## Mean nearest-neighbour distance and density of crystals that contain zirconium: calculated values

The mean nearest-neighbour distance and density of 13 crystals that contain zirconium have been calculated with SevenNet-0, using SevenNet. The results are collected in the following table. The mean atomic mass in the table is not a result of the calculations but follows from the formula.

| crystal | structure | mean atomic mass (u) | mean nearest-neighbour distance (Å) | density (g/cm³) |
|---|---|---|---|---|
| ZrPtGe | half-Heusler | 119.64 | 2.69 | 9.954 |
| ZrMoP | P-62m | 72.72 | 2.60 | 7.467 |
| ZrHf2Ti3H6 | Pm | 49.82 | 1.91 | 7.256 |
| ZrNbCrN3 | I4mm | 46.36 | 2.10 | 7.172 |
| Zr3As4 | I-43d | 81.91 | 2.77 | 6.906 |
| BaZrO3 | I4/mcm | 55.31 | 2.30 | 5.964 |
| Ba2ZrTiO6 | P4/mmm | 50.97 | 2.21 | 5.940 |
| ZrTiCd2O6 | R3 | 45.99 | 2.05 | 5.862 |
| Zr2TiO6 | I4/mmm | 36.26 | 2.18 | 5.607 |
| Mg2ZrHfO6 | I4/m | 41.43 | 2.12 | 5.412 |
| Ba2CaZr3O9 | P-3m1 | 48.83 | 2.28 | 5.376 |
| YZrS2 | R-3m | 61.06 | 2.68 | 5.200 |
| ZrSiGe2O6 | P4/mmm | 36.06 | 2.00 | 4.901 |

A tendency is seen for the mean nearest-neighbour distance to rise with the mean atomic mass: a higher mean atomic mass mostly goes with a larger mean nearest-neighbour distance. Against the trend, a higher mean atomic mass is found for ZrHf2Ti3H6 than for Zr2TiO6 (49.82 u and 36.26 u), whereas the mean nearest-neighbour distance of ZrHf2Ti3H6 is smaller: 1.91 Å, compared with 2.18 Å. The largest mean nearest-neighbour distance in the table is found for Zr3As4 (2.77 Å), the smallest for ZrHf2Ti3H6 (1.91 Å).